## Volume per atom, Young's modulus, transverse speed of sound and Poisson's ratio of crystals of space group C2/m

Here are the volume per atom, Young's modulus, transverse speed of sound and Poisson's ratio I got for 17 crystals of space group C2/m. All values were calculated in UPET 0.3.1 with PET-OMat-S.

```
crystal     volume per atom (Å³)  Young's modulus (GPa)  transverse speed of sound (km/s)  Poisson's ratio
Ni2BC                      8.229                  190.9                              3.16           0.3529
V3CN2                      8.861                  413.9                              5.21           0.2652
Hf2Ti5N7                  10.291                  358.3                              4.20           0.2661
CoNi5                     10.769                  252.3                              3.29           0.2864
Ta3NbN4                   10.793                  456.0                              3.66           0.2792
Co3Ni                     10.824                  244.3                              3.27           0.2637
ZrHf2CrC4                 11.733                  355.7                              3.86           0.2313
VCo4Mo                    11.734                  235.1                              3.16           0.3075
TaCo5                     11.781                  231.5                              2.83           0.2953
Co2Rh                     12.068                  212.1                              2.99           0.1739
Hf2TiNbO8                 12.132                  239.7                              3.58           0.3106
Al3Rh2Ir                  13.580                  243.9                              3.10           0.2982
PdIr4                     14.646                  400.4                              2.82           0.2656
Ni3Sn2Sb2                 18.471                  103.0                              2.15           0.3180
Na2GePbS4                 22.496                   45.3                              2.14           0.1857
Al2GaTe3                  25.693                   63.1                              2.13           0.2695
Pb6Te3Se2S                32.130                   52.1                              1.60           0.3010
```

Crystals with a higher transverse speed of sound mostly had a smaller volume per atom. ZrHf2CrC4 and Ni2BC did not fit this. The transverse speed of sound of ZrHf2CrC4 was higher (3.86 km/s against 3.16 km/s), but its volume per atom was larger, 11.733 Å³ against 8.229 Å³.

Another exception was Hf2TiNbO8. Its transverse speed of sound of 3.58 km/s was higher than the 3.16 km/s of VCo4Mo, but its volume per atom, 12.132 Å³, was larger than the 11.734 Å³ of VCo4Mo. For the 3 crystals that contain carbon, the volume per atom averaged 9.608 Å³, compared with 15.529 Å³ for the remaining ones. Whether all of these crystals can be made was not something the calculations could show, and a few exist only on paper.